### Density of states near the Fermi level and maximum atomic spin moment calculated for point defects in crystals that contain titanium

We calculated the density of states near the Fermi level and maximum atomic spin moment of 6 point defects in crystals that contain titanium with PBE in GPAW. The table gives the values.

<table>
<tr><th>crystal</th><th>crystal structure</th><th>defect</th><th>DOS within 0.4 eV of the Fermi level (states/eV per atom)</th><th>max. spin moment of an atom (μB)</th></tr>
<tr><td>TiNbCo4</td><td>F-43m</td><td>Zr-doped, cell of 24 atoms</td><td>1.5</td><td>0.501</td></tr>
<tr><td>Mg7Ti</td><td>P-6m2</td><td>Li-doped, cell of 24 atoms</td><td>0.7</td><td>1.005</td></tr>
<tr><td>TiCl3</td><td>–</td><td>12.5% Pb, sheet</td><td>0.6</td><td>0.724</td></tr>
<tr><td>TiVSi4</td><td>P2_1/m</td><td>Cr-doped, cell of 24 atoms</td><td>0.5</td><td>1.452</td></tr>
<tr><td>TiSe2</td><td>–</td><td>V-doped, sheet, cell of 36 atoms</td><td>0.3</td><td>1.147</td></tr>
<tr><td>TiCrO4</td><td>Cmmm</td><td>Sb-doped, cell of 24 atoms</td><td>0.3</td><td>2.189</td></tr>
</table>

Across the table, the density of states near the Fermi level was generally lower for crystals whose maximum atomic spin moment was larger. Li-doped Mg7Ti did not follow this tendency. Its maximum atomic spin moment was larger than that of TiCl3 with 12.5% Pb (1.005 μB against 0.724 μB), yet its density of states near the Fermi level was higher, at 0.7 states/eV per atom against 0.6 states/eV per atom.